The following table gives calculated values of electron mean free path at 300 K and basal-plane phonon-limited resistivity at 300 K for 15 crystals that contain gold. The calculations were carried out in the unnamed plane-wave code at the PBEsol level. The mean atomic mass listed for each crystal follows from its formula alone and does not come from the calculations.

| crystal | structure | electron mean free path at 300 K (nm) | basal-plane phonon-limited resistivity at 300 K (μΩ cm) | mean atomic mass (u) |
|---|---|---|---|---|
| NiAuPdSn | P3m1 | 8.13 | 14 | 120 |
| NiAuSnSb | P3m1 | 10.52 | 10 | 124 |
| InCuAuSb | P3m1 | 13.21 | 9 | 124 |
| In4AgAu | P4/mmm | 14.09 | 8 | 127 |
| InAuPd2 | P4/mmm | 27.76 | 11 | 131 |
| AuPdSn2 | P-3m1 | 9.63 | 11 | 135 |
| InNiAu2 | I-4m2 | 9.38 | 13 | 142 |
| InNiAu2 | P4/mmm | 6.14 | 15 | 142 |
| KAu2 | P6/mmm | 18.20 | 8 | 144 |
| AlAu5 | P-62m | 10.62 | 12 | 169 |
| InAu2 | I4/mcm | 12.08 | 13 | 170 |
| AgAu3 | P-3m1 | 33.37 | 2 | 175 |
| AgAu3 | I4/mmm | 34.61 | 3 | 175 |
| AuPt2 | I4/mmm | 8.03 | 10 | 196 |
| Au5Pt3 | R-3m | 24.77 | 5 | 196 |

The basal-plane phonon-limited resistivity at 300 K and the electron mean free path at 300 K broadly move in opposite directions, so that crystals whose basal-plane phonon-limited resistivity at 300 K is higher usually have a shorter electron mean free path at 300 K. Not all crystals follow the trend, as InAu2 and AuPt2 show. The basal-plane phonon-limited resistivity at 300 K is higher for InAu2 (13 μΩ cm versus 10 μΩ cm), but the electron mean free path at 300 K of InAu2, 12.08 nm, is longer than that of AuPt2, 8.03 nm. In the results for InAuPd2 and InCuAuSb, the expected ordering is broken once more, as the electron mean free path at 300 K of InAuPd2, 27.76 nm, is longer than the 13.21 nm of InCuAuSb, even though InAuPd2 has the higher basal-plane phonon-limited resistivity at 300 K, with 11 μΩ cm compared with 9 μΩ cm. Within the table, InNiAu2 (P4/mmm) has the highest basal-plane phonon-limited resistivity at 300 K, at 15 μΩ cm, while AgAu3 (P-3m1) has the lowest, at 2 μΩ cm.